Calculations with r2SCAN in the unnamed code supplied the maximum gap near the Fermi level, maximum atomic spin moment and distance to the site's neighbours of the 8 point defects in crystals that contain lead shown in the table.

```
crystal,crystal structure,defect,max. gap near the Fermi level (eV),max. spin moment of an atom (μB),mean distance to neighbours (Å)
Ti3PbO7,P2_1/m,"In-doped, cell of 44 atoms",2.33,0.145,2.1594
PbTiO3,P4mm,"As-doped, cell of 30 atoms",0.78,0.314,2.3875
PbSb2S3O3,Cm,"Sn-doped, cell of 27 atoms",1.41,0.307,2.0888
PbSe,rock salt,"Ni-doped, cell of 32 atoms",0.42,1.407,3.0413
SnPb3O6,R-3,16.7% In,1.19,0.122,2.1852
ZrTi2Pb3O9,Cmm2,"Sb-doped, cell of 30 atoms",1.76,0.110,1.9432
CaMo2PbO8,I-4,6.25% Cl,1.86,0.400,2.4073
PbTe,rock salt,"Ni-doped, cell of 32 atoms",0.49,1.336,3.1686
```

The distance to the site's neighbours is largest for Ni-doped PbTe, with 3.1686 Å, and smallest for Sb-doped ZrTi2Pb3O9, with 1.9432 Å. A larger distance to the site's neighbours tends to go with a larger maximum atomic spin moment, although not in every case.

Take SnPb3O6 with 16.7% In and Sn-doped PbSb2S3O3. The distance to the site's neighbours of SnPb3O6 with 16.7% In is larger, 2.1852 Å against 2.0888 Å, but its maximum atomic spin moment, 0.122 μB, is smaller than that of Sn-doped PbSb2S3O3, 0.307 μB. Averaged over the 3 crystals that contain titanium, the distance to the site's neighbours is 2.1634 Å, compared with 2.5782 Å for the remaining entries.